The table below lists the distance to the site's neighbours and maximum gap near the Fermi level of 10 point defects in crystals that contain tellurium, as calculated with rev-vdW-DF2 in VASP 6.6.1.

```
crystal     crystal structure                      defect  mean distance to neighbours (Å)  max. gap near the Fermi level (eV)
W2TeSe2S                 P3m1                     12.5% P                             2.39                               0.256
Ge2As2Te5               P-3m1  Al-doped, cell of 36 atoms                             2.89                               0.302
W2TeSe3                  P3m1                    16.7% Sb                             2.81                               0.824
MoTeSe                  P-6m2  Al-doped, cell of 24 atoms                             2.59                               0.557
WMoTe3Se                 P3m1  Cl-doped, cell of 24 atoms                             2.55                               0.469
MoTe2                P6_3/mmc   I-doped, cell of 24 atoms                             2.77                               0.585
Ge2SbAsTe5               P3m1                       20% I                             3.33                               0.294
W2TeSeS2                 P3m1  Mo-doped, cell of 24 atoms                             2.57                               0.522
ScGe2SbTe5               P3m1                    12.5% Tl                             3.15                               0.388
WMoTeSe3                 P3m1  Cr-doped, cell of 24 atoms                             2.48                               0.413
```

Within this set, the maximum gap near the Fermi level cannot be inferred from the distance to the site's neighbours in any clear way. Averaged over the 3 crystals that contain germanium, the distance to the site's neighbours is 3.12 Å. For the remaining crystals the mean is 2.59 Å. The distances to the site's neighbours range from 2.39 Å for W2TeSe2S with 12.5% P to 3.33 Å for Ge2SbAsTe5 with 20% I.